# Crystals that contain bismuth, calculated minimum optical phonon frequency and mean nearest-neighbour distance

The table below lists the minimum optical phonon frequency and mean nearest-neighbour distance of 14 crystals that contain bismuth, as calculated with MACE-MPA-0 in MACE.

```
crystal      structure  min. optical phonon at Γ (cm⁻¹)  mean nearest-neighbour distance (Å)
AlIrBi2O6       P4/mmm                             -267                               2.0727
GaAu2BiO4        P-3m1                               34                               2.1039
Li2TaBiN4         C2/m                             -180                               2.1569
Ba2NbBiO6         Amm2                               20                               2.1660
Sc2BiBrO4       P4/mmm                               28                               2.1935
ZrZn4Bi2P2      P4/mmm                               23                               2.5718
AlGaBi2         Pmc2_1                               38                               2.7709
Lu2BiAs           R-3m                               85                               2.9254
Y2Mg3Bi4         P-43m                               29                               3.0219
LaPdBiSb        P4/nmm                               15                               3.0242
InPbBiTe4        I-4m2                              -63                               3.0295
Bi2Sb2Te5Se         Cm                               38                               3.0310
PbBiSbTe4        I-4m2                             -113                               3.0907
SmYAu2Bi4         P4mm                               16                               3.1632
```

In this set, the minimum optical phonon frequency is highest for Lu2BiAs and lowest for AlIrBi2O6, with values of 85 cm⁻¹ and -267 cm⁻¹. In this set of crystals, the mean nearest-neighbour distance shows no clear dependence on the minimum optical phonon frequency.

Imaginary phonon frequencies are reported in the table as negative values and are taken to mean that the structure, as given, is not stable.